For 12 crystals that contain bismuth, the maximum zone-centre phonon frequency without LO shift and bulk modulus were calculated with MACE-MPA-0, using MACE. The results are collected in the table that follows.

```json
[
  {"crystal": "Li2VBiO6 (P4/m)", "max. phonon at Γ, no LO shift (cm⁻¹)": 795.3, "bulk modulus (GPa)": 117.7},
  {"crystal": "GaInBi2O6 (R3)", "max. phonon at Γ, no LO shift (cm⁻¹)": 547.8, "bulk modulus (GPa)": 130.4},
  {"crystal": "LiCuBi2S6 (R3)", "max. phonon at Γ, no LO shift (cm⁻¹)": 327.7, "bulk modulus (GPa)": 57.2},
  {"crystal": "Ga7BiAs3N3 (R3m)", "max. phonon at Γ, no LO shift (cm⁻¹)": 416.0, "bulk modulus (GPa)": 39.3},
  {"crystal": "Bi4PBrO4 (C2/m)", "max. phonon at Γ, no LO shift (cm⁻¹)": 487.8, "bulk modulus (GPa)": 40.3},
  {"crystal": "Y2NbBiO7 (Imma)", "max. phonon at Γ, no LO shift (cm⁻¹)": 910.7, "bulk modulus (GPa)": 149.1},
  {"crystal": "Li2NbBiO6 (R-3)", "max. phonon at Γ, no LO shift (cm⁻¹)": 710.5, "bulk modulus (GPa)": 118.7},
  {"crystal": "AlGa2InBi2As2 (Pm)", "max. phonon at Γ, no LO shift (cm⁻¹)": 302.0, "bulk modulus (GPa)": 44.1},
  {"crystal": "ZnNiBi2 (P-3m1)", "max. phonon at Γ, no LO shift (cm⁻¹)": 160.8, "bulk modulus (GPa)": 62.1},
  {"crystal": "ScAlBi2O6 (C2/m)", "max. phonon at Γ, no LO shift (cm⁻¹)": 704.0, "bulk modulus (GPa)": 110.6},
  {"crystal": "NaZr2BiO6 (R3)", "max. phonon at Γ, no LO shift (cm⁻¹)": 734.6, "bulk modulus (GPa)": 110.6},
  {"crystal": "InFeBi2O6 (R3)", "max. phonon at Γ, no LO shift (cm⁻¹)": 576.4, "bulk modulus (GPa)": 94.5}
]
```

The maximum zone-centre phonon frequency without LO shift ranges from 160.8 cm⁻¹ for ZnNiBi2 to 910.7 cm⁻¹ for Y2NbBiO7. Crystals with a higher bulk modulus tend, on the whole, to have a higher maximum zone-centre phonon frequency without LO shift as well. The trend fails for GaInBi2O6 against NaZr2BiO6: GaInBi2O6 leads in bulk modulus (130.4 GPa against 110.6 GPa), but its maximum zone-centre phonon frequency without LO shift is lower (547.8 cm⁻¹ against 734.6 cm⁻¹). Separating out the 8 crystals that contain oxygen gives an average maximum zone-centre phonon frequency without LO shift of 683.4 cm⁻¹ for this group and 301.6 cm⁻¹ for all others.